**Ionisation energy, minimum direct gap and electron affinity of films with (11-20) faces**

For 11 films with (11-20) faces, the ionisation energy, minimum direct gap and electron affinity were obtained from HSE06@PBE calculations carried out in GPAW, and the results are compiled below. Prior to these calculations, all structures were relaxed with PBEsol.

\begin{tabular}{lrrrrr}
\hline
crystal & crystal structure & film & ionisation energy (eV) & minimum direct gap (eV) & electron affinity (eV) \\
\hline
KYF4(11-20) & R-3m & 5.9 Å & 9.646 & 8.371 & 1.275 \\
LiGaO2(11-20) & R-3m & 5.8 Å & 7.314 & 4.177 & 3.138 \\
NaTlF2(11-20) & R-3m & 7.0 Å & 6.146 & 4.119 & 2.027 \\
LaYS3(11-20) & P3m1 & 9.0 Å & 5.447 & 3.475 & 2.094 \\
NaInS2(11-20) & R-3m & 7.6 Å & 6.406 & 3.282 & 3.124 \\
Mg2SeS(11-20) & R-3m & 3.8 Å & 5.994 & 2.829 & 3.164 \\
ZnHgS2(11-20) & P3m1 & 5.9 Å & 6.652 & 2.804 & 3.848 \\
ZnCd2Te2S(11-20) & P3m1 & 8.6 Å & 5.880 & 2.261 & 3.619 \\
NaBiSeS(11-20) & R3m & 6.1 Å & 5.023 & 1.281 & 3.752 \\
SnPbSeS(11-20) & R3m & 6.3 Å & 4.469 & 1.064 & 3.839 \\
Ge2SnTe2Se(11-20) & P3m1 & 6.3 Å & 4.728 & 0.952 & 4.094 \\
\hline
\end{tabular}

Crystals with a larger electron affinity tend to show a smaller minimum direct gap. One counterexample is found in LiGaO2(11-20), whose electron affinity is larger than that of LaYS3(11-20) (3.138 eV against 2.094 eV) while its minimum direct gap is larger (4.177 eV against 3.475 eV). The trend is also broken by ZnHgS2(11-20) and NaBiSeS(11-20), since the electron affinity of ZnHgS2(11-20) (3.848 eV) is larger than that of NaBiSeS(11-20) (3.752 eV), while the minimum direct gap of ZnHgS2(11-20) (2.804 eV) is larger than that of NaBiSeS(11-20) (1.281 eV). Among the crystals listed, KYF4(11-20) exhibits the largest minimum direct gap, at 8.371 eV, while Ge2SnTe2Se(11-20) exhibits the smallest, at 0.952 eV. The 4 crystals that contain selenium show a mean minimum direct gap of 1.532 eV, compared with 4.070 eV for the remaining ones.